**Survey of formation energy, density and lattice parameter a in crystals of the WC type**

Calculations with PBEsol in GPAW gave the formation energy, density and lattice parameter a of the 8 crystals of the WC type shown below. Unlike the other columns, the mean atomic mass requires no calculation, only the formula.

```
crystal  formation energy (eV/atom)  density (g/cm³)  mean atomic mass (u)  a (Å)
ZrTe                          -1.01             7.84                   109   3.73
NbS                           -1.12             6.86                    62   3.26
YSc                            0.05             4.07                    67   3.45
MoAs                          -0.29             8.95                    85   3.32
TaS                           -0.86            11.75                   107   3.24
ScN                           -1.55             4.28                    29   3.07
SiSb                           0.55             5.88                    75   3.14
VS                            -1.05             5.36                    42   3.12
```

The lattice parameter a and the mean atomic mass broadly increase together across the table. An exception is YSc. With a larger lattice parameter a than TaS (3.45 Å and 3.24 Å), it has the lower mean atomic mass (67 u and 107 u). Another case concerns NbS and SiSb. The lattice parameter a is larger for NbS (3.26 Å versus 3.14 Å), and yet the mean atomic mass of NbS (62 u) is lower than that of SiSb (75 u).